## Crystals of four elements: elastic constant C44, elastic constant C12 and elastic constant C33

The table lists the elastic constant C44, elastic constant C12 and elastic constant C33 of 11 crystals of four elements, calculated with PET-OMAD-S in UPET.

| crystal | structure | C44 (GPa) | C12 (GPa) | C33 (GPa) |
|---|---|---|---|---|
| Li2WGeO6 | R-3 | 122 | 53 | 301.55 |
| In6Sb2AsP3 | P3m1 | 21 | 36 | 97.19 |
| K2Ca2SbAs | P4mm | 7 | 5 | 32.63 |
| Ti2VCN2 | I4/mmm | 143 | 203 | 500.25 |
| CaLi2HfSn4 | P4/mmm | 32 | 32 | 121.33 |
| Hf4Ta5VSi6 | P3 | 61 | 147 | 338.87 |
| HgSnTeSe | R3m | 13 | 44 | 65.47 |
| LiIn2AgSe4 | I-4 | 20 | 34 | 52.71 |
| Ga2In3Sb3As2 | R3m | 21 | 31 | 93.95 |
| K4ZnSbAs | R3m | 2 | 9 | 33.47 |
| B5As2P2N | R3m | 105 | 156 | 406.53 |

- Crystals with a higher elastic constant C33 tend to have a higher elastic constant C12.
- CaLi2HfSn4 and HgSnTeSe run against this tendency. Although the elastic constant C33 of CaLi2HfSn4 is higher, 121.33 GPa as against 65.47 GPa, its elastic constant C12 (32 GPa) is lower than that of HgSnTeSe (44 GPa).
- The elastic constant C12 is highest for Ti2VCN2 (203 GPa) and lowest for K2Ca2SbAs (5 GPa).
- Averaged over the 4 crystals that contain antimony, the elastic constant C12 is 20 GPa, compared with 96 GPa for the rest.